Crystals that contain lead: density of states near the Fermi level, volume per atom and density

We now look at 7 crystals that contain lead. Their density of states near the Fermi level, volume per atom and density, as given below, come from r2SCAN+rVV10 calculations carried out in the unnamed plane-wave code.

| crystal | structure | DOS within 0.2 eV of the Fermi level (states/eV per atom) | volume per atom (Å³) | density (g/cm³) |
|---|---|---|---|---|
| BaPbAsCl | Pmm2 | 0.21 | 32.43 | 5.82 |
| Ti4ZnPbN2 | P-6m2 | 0.57 | 13.89 | 7.35 |
| ZnSi4PbN2 | P-6m2 | 0.36 | 16.27 | 5.27 |
| ZnGe4PbN2 | P-6m2 | 0.37 | 17.59 | 6.97 |
| ZnSn4PbN2 | P-6m2 | 0.29 | 20.41 | 7.88 |
| BaPbNCl | Pmm2 | 0.25 | 26.66 | 6.14 |
| SiGe2Pb3 | P3m1 | 0.11 | 30.78 | 7.15 |

Crystals with a higher density of states near the Fermi level mostly have a smaller volume per atom, although this is a tendency rather than a strict rule. Not every pair follows this. Although BaPbAsCl has a higher density of states near the Fermi level than SiGe2Pb3 (0.21 states/eV per atom against 0.11 states/eV per atom), its volume per atom is larger (32.43 Å³ against 30.78 Å³).